Below are elastic constant C33, Young's modulus and elastic constant C12 of 7 crystals that contain arsenic. None of the values is measured. They were computed in MACE 0.3.16 with MACE-MPA-0.

| crystal | C33 (GPa) | Young's modulus (GPa) | C12 (GPa) |
|---|---|---|---|
| FeNi2AsO6 (R3) | 325 | 236.7 | 162.7 |
| Al7As3P4 (R3m) | 166 | 104.3 | 63.6 |
| Al5As4P (I-4) | 121 | 98.6 | 61.9 |
| CsAsO2 (P6_3/mmc) | 129 | 93.4 | 49.2 |
| Ga5SbAs4P2 (R3) | 97 | 56.2 | 42.4 |
| AlIn4As5 (R3m) | 100 | 58.2 | 39.6 |
| Ga6Sb5As (P3m1) | 98 | 65.3 | 32.4 |

Sorting by elastic constant C33 roughly sorts by Young's modulus too. The crystals with a higher elastic constant C33 mostly show a higher Young's modulus. The trend fails for CsAsO2 and Al5As4P. By elastic constant C33, CsAsO2 is ahead: 129 GPa against 121 GPa. By Young's modulus, the result is lower for CsAsO2: 93.4 GPa against 98.6 GPa.